# Crystals that contain platinum and their Fermi velocity and degree of spin polarisation near the Fermi level

The table below covers 9 crystals that contain platinum. The Fermi velocity and degree of spin polarisation near the Fermi level in it were calculated with PBE, using SIESTA. One thing to keep in mind: the structures were relaxed beforehand with a different method, PBEsol.

```
crystal                mean Fermi velocity (×10⁵ m/s)  degree of spin polarisation (%)
NiCuPt (half-Heusler)                             1.7                            77.06
CoCuPt (half-Heusler)                             2.2                            75.70
AlCoNiPt (Pmmm)                                   2.3                            66.41
CoNi2Pt (P2/m)                                    2.6                            71.29
MnCoNiPt (Pmm2)                                   2.7                            27.19
Fe2CoPt (Pmmm)                                    3.1                            64.22
FeNiPt2 (P4/mmm)                                  3.8                            53.34
MnFeNiPt (P4mm)                                   4.0                            41.43
FePt2Mo (P4/mmm)                                  4.5                            29.88
```

For degree of spin polarisation near the Fermi level, the two ends are NiCuPt at 77.06 % and MnCoNiPt at 27.19 %. There's a tendency here in the other direction. Where the Fermi velocity is higher, the degree of spin polarisation near the Fermi level is usually lower. Against the trend, FeNiPt2 has a higher Fermi velocity than MnCoNiPt, 3.8 ×10⁵ m/s against 2.7 ×10⁵ m/s, and a degree of spin polarisation near the Fermi level that is higher, 53.34 % against 27.19 %.